Here we have 9 films with (001) faces. For each one, the electron affinity, minimum direct gap and ionisation energy were calculated with LDA in GPAW 26.7.0. The structures were relaxed beforehand. That was done with r2SCAN.

| crystal | crystal structure | film | electron affinity (eV) | minimum direct gap (eV) | ionisation energy (eV) |
|---|---|---|---|---|---|
| CsClO4(001) | F-43m | 8.1 Å | 1.8 | 5.54 | 7.33 |
| PbF2(001) | Pnma | 11.5 Å | 2.3 | 4.47 | 6.45 |
| MgHf2O5(001) | Cmcm | 15.5 Å | 2.1 | 3.85 | 5.75 |
| ZrGeO4(001) | I4_1/a | 7.9 Å | 4.1 | 3.70 | 7.81 |
| MgS(001) | rock salt | 7.8 Å | 3.4 | 3.03 | 5.93 |
| CdCl2(001) | Pnnm | 5.8 Å | 5.2 | 2.40 | 7.51 |
| AgCl(001) | rock salt | 16.6 Å | 5.0 | 1.98 | 5.75 |
| Si3Sn(001) | Cmcm | 6.0 Å, H-capped | 3.5 | 1.37 | 4.91 |
| SnO2(001) | Pbcn | 13.1 Å | 7.0 | 0.54 | 7.55 |

Now compare the minimum direct gap with the electron affinity. Crystals whose minimum direct gap is larger mostly have a smaller electron affinity. This is a tendency, not a strict rule. CdCl2(001) and Si3Sn(001) break the pattern. The minimum direct gap of CdCl2(001) is larger: 2.40 eV against 1.37 eV. But its electron affinity is larger: 5.2 eV against 3.5 eV. SnO2(001) has the largest electron affinity here, 7.0 eV. CsClO4(001) has the smallest, 1.8 eV.